We calculated change in volume per atom and distance to the site's neighbours for 10 point defects in crystals that contain silicon. The runs used PBEsol in Quantum ESPRESSO. Results are in the table.

```
crystal	crystal structure	defect	change in volume (%)	mean distance to neighbours (Å)
Rb2SiF6	Fm-3m	H-doped, cell of 36 atoms	-0.23	1.539
SiC	R3m	N-doped, cell of 40 atoms	-0.50	1.917
Si2C3	R-3m	16.7% B	3.56	1.956
SiGeO4	Cmmm	Sb-doped, +1% biaxial strain in the (001) plane, cell of 24 atoms	4.68	2.031
Si5Ge3	P-43m	N-doped, cell of 32 atoms	-3.26	2.072
CoSi2	fluorite	25% Ge	3.62	2.350
SrSi2	P4_132	6.25% Ge	0.80	2.444
LaCuSi	P6_3/mmc	Pb-doped, cell of 24 atoms	2.87	2.622
HfReSi	P-62m	16.7% Ga	0.72	2.696
Ti4Si3Ge	Fmmm	8.33% Al	0.30	2.760
```

The distance to the site's neighbours ranges from 1.539 Å for H-doped Rb2SiF6 to 2.760 Å for Ti4Si3Ge with 8.33% Al. There is no clear trend between the distance to the site's neighbours and the change in volume per atom here.